# Point defects in crystals that contain lead: gap between filled and empty levels and defect formation energy

The following table collects the gap between filled and empty levels and defect formation energy for 14 point defects in crystals that contain lead. Every entry comes from a calculation with PBEsol in VASP.

| crystal | crystal structure | defect | gap between filled and empty levels (eV) | defect formation energy (eV) |
|---|---|---|---|---|
| CuPb2H4Cl2O4 | P4mm | Cl vacancy (4-fold site), cell of 25 atoms | 0.000 | 2.71 |
| Ni3Pb2S2 | R-3m | Pb vacancy (6-fold site), cell of 27 atoms | 0.000 | 1.69 |
| SrTi2PbO6 | Amm2 | O interstitial, cell of 31 atoms | 1.694 | 1.39 |
| Mg2Pb2Se3S | Cm | Se-on-S antisite (next to 2 Mg and 4 Pb), cell of 32 atoms | 0.586 | 0.14 |
| Pb4TeSe3 | Pm-3m | H interstitial, cell of 33 atoms | 0.000 | 1.07 |
| TiSnPb2O6 | P4mm | Sn-on-Ti antisite, cell of 40 atoms | 2.484 | 4.86 |
| PbSnS2 | C2/m | S vacancy (next to 4 Pb and 2 Sn), cell of 31 atoms | 0.072 | 1.97 |
| SnPbSe2 | R-3m | Pb-on-Sn antisite, cell of 28 atoms | 0.059 | -0.18 |
| Si14GePb | P-42m | Si vacancy (site 3 of 5), cell of 31 atoms | 0.000 | 2.69 |
| ZrTiPb2O6 | Cm | O vacancy (next to 1 Ti and 1 Zr), cell of 29 atoms | 0.799 | 5.09 |
| PbS2 | I4/mcm | S interstitial, cell of 25 atoms | 0.000 | 1.40 |
| Ti2SnPb3O9 | Pm | O vacancy (site 5 of 9), cell of 29 atoms | 0.681 | 4.95 |
| PbClF | Pmmn | F interstitial, −2% biaxial strain in the (100) plane, cell of 25 atoms | 0.206 | 0.16 |
| Pb5SeS4 | R-3m | Se-on-S antisite (site 2 of 2), cell of 30 atoms | 0.157 | 0.07 |

The mean gap between filled and empty levels is 1.415 eV for the 4 crystals that contain titanium and 0.108 eV for those that do not. The gap between filled and empty levels and the defect formation energy do not seem to follow each other here in any clear way. All defects here are neutral. Their energies refer to atoms exchanged with the pure elements.